## Calculated effective electron masses of crystals that contain oxygen

Calculations with VASP 6.6.1 at the r2SCAN level furnish the effective electron masses of the 16 crystals that contain oxygen collected in the following table. The calculations start from structures that had been relaxed with PBEsol. The column giving the mean atomic mass is derived from the formula, not from the calculations.

```
crystal     structure  electron mass (mₑ)  mean atomic mass (u)
HfTiO4           P2_1                 2.2                 48.39
AlFe2BiO6          R3                 1.8                 44.36
AlCuW2O8         C2/c                 1.6                 48.85
Ti2SnO6          C222                 1.4                 34.49
SrY2TiO6          R32                 1.2                 40.93
LaAs3O9        C222_1                 0.7                 39.05
Sc2AlGaO6       P-6m2                 0.6                 28.26
SiGeO4             C2                 0.6                 27.45
Sr3Hf2PbO9      P-3m1                 0.6                 64.74
SiGe2PbO8        P3m1                 0.5                 42.38
Ba2TiSnO6        Amm2                 0.4                 53.72
Ba2TiPbO6        P4mm                 0.4                 62.57
MgZnAl4O8       F-43m                 0.4                 23.26
Si2GeSnO8          Pm                 0.4                 31.29
SnSbClO2         Cmcm                 0.3                 61.58
NaNbSO2        P4/mmm                 0.3                 35.99
```

Within this table, the effective electron mass and the mean atomic mass show no clear relation to one another.